Crystals of space group P4/mmm, shear modulus, mean nearest-neighbour distance and formation energy

This entry lists 9 crystals of space group P4/mmm together with their shear modulus, mean nearest-neighbour distance and formation energy, which I obtained from SevenNet-l3i5 calculations in SevenNet. The column with mean atomic mass is taken from the formula, not from any calculation.

<table>
<tr><th>crystal</th><th>shear modulus (GPa)</th><th>mean atomic mass (u)</th><th>mean nearest-neighbour distance (Å)</th><th>formation energy (eV/atom)</th></tr>
<tr><td>HfNbCN</td><td>136</td><td>74</td><td>2.256</td><td>-1.1638</td></tr>
<tr><td>Co7W</td><td>95</td><td>75</td><td>2.514</td><td>-0.0436</td></tr>
<tr><td>Mg2ZnCdO4</td><td>68</td><td>36</td><td>2.226</td><td>-1.8199</td></tr>
<tr><td>Mg2ZrTiO6</td><td>68</td><td>28</td><td>2.124</td><td>-2.4343</td></tr>
<tr><td>Cr6CoRuN2</td><td>58</td><td>50</td><td>2.040</td><td>-0.2053</td></tr>
<tr><td>NbV3</td><td>41</td><td>61</td><td>2.679</td><td>0.0535</td></tr>
<tr><td>Mg3ZnSe4</td><td>33</td><td>57</td><td>2.716</td><td>-1.0097</td></tr>
<tr><td>VAl2Ge</td><td>22</td><td>44</td><td>2.754</td><td>-0.0751</td></tr>
<tr><td>BaCa2PbO</td><td>18</td><td>88</td><td>2.759</td><td>-1.4064</td></tr>
</table>

Crystals with a larger mean nearest-neighbour distance mostly have a lower shear modulus, though not without exceptions. An exception I find is HfNbCN, whose mean nearest-neighbour distance (2.256 Å) is larger than that of Cr6CoRuN2 (2.040 Å) while its shear modulus (136 GPa) is higher than that of Cr6CoRuN2 (58 GPa). Of all entries, HfNbCN comes out with the highest shear modulus (136 GPa), while BaCa2PbO has the lowest (18 GPa).